PBEsol calculations in Quantum ESPRESSO supply the minimum optical phonon frequency and density of states near the Fermi level for the 10 crystals of three elements of this table.

```
crystal   structure  min. optical phonon at Γ (cm⁻¹)  DOS within 0.2 eV of the Fermi level (states/eV per atom)
TiAlAg2        P4mm                             94.1                                                       0.62
SrFe2As2     I4/mmm                            120.1                                                       0.58
MnRh2Sn     Heusler                            161.6                                                       0.49
AuPdSn       I4/mmm                             54.3                                                       0.45
AlSb3P4       P-4m2                            −47.5                                                       0.34
Zr2PC          R-3m                            168.4                                                       0.34
BaMg2Si2     I4/mmm                            112.2                                                       0.31
CaAu2Si2     I4/mmm                             56.2                                                       0.28
Ni2RuSi6      P-3m1                             77.2                                                       0.26
HfTaC2       P4/nmm                            112.7                                                       0.23
```

At 168.4 cm⁻¹, the minimum optical phonon frequency of Zr2PC is the highest in the table. That of AlSb3P4, at −47.5 cm⁻¹, is the lowest. Across these crystals, the density of states near the Fermi level gives no clear guide to the minimum optical phonon frequency.

Phonon frequencies printed with a minus sign are imaginary. They show that the structure cannot remain stable in this form.